# A look at formation energies in crystals of 5 elements

What follows are the calculated formation energies of 7 crystals of 5 elements. The method was PBEsol, and the program was GPAW 26.7.0. The calculations did not produce the mean atomic mass. It follows from the formula of each crystal.

\begin{tabular}{lrr}
\hline
crystal & mean atomic mass (u) & formation energy (eV/atom) \\
\hline
Cs2GePbI4Br2 (I4/mmm) & 121 & -1.186 \\
InNi2Au2Pd2Ge (P3m1) & 114 & 0.058 \\
Cd3Hg3TeSe2S3 (P31m) & 110 & -0.361 \\
Ge2BiSbTeSe4 (Cm) & 102 & -0.211 \\
InNi6SnBiSb (Pmm2) & 92 & -0.102 \\
AlNi2Cu2IrMo2 (Pmmm) & 82 & 0.037 \\
Ba3LaTaAl3O12 (Amm2) & 50 & -2.996 \\
\hline
\end{tabular}

At the top of the formation energy scale sits InNi2Au2Pd2Ge, with 0.058 eV/atom. At the bottom sits Ba3LaTaAl3O12, with −2.996 eV/atom. For this set of crystals, the formation energy does not track the mean atomic mass. Split the table in two. The 3 crystals that contain nickel average −0.002 eV/atom in formation energy, and the remaining ones average −1.188 eV/atom.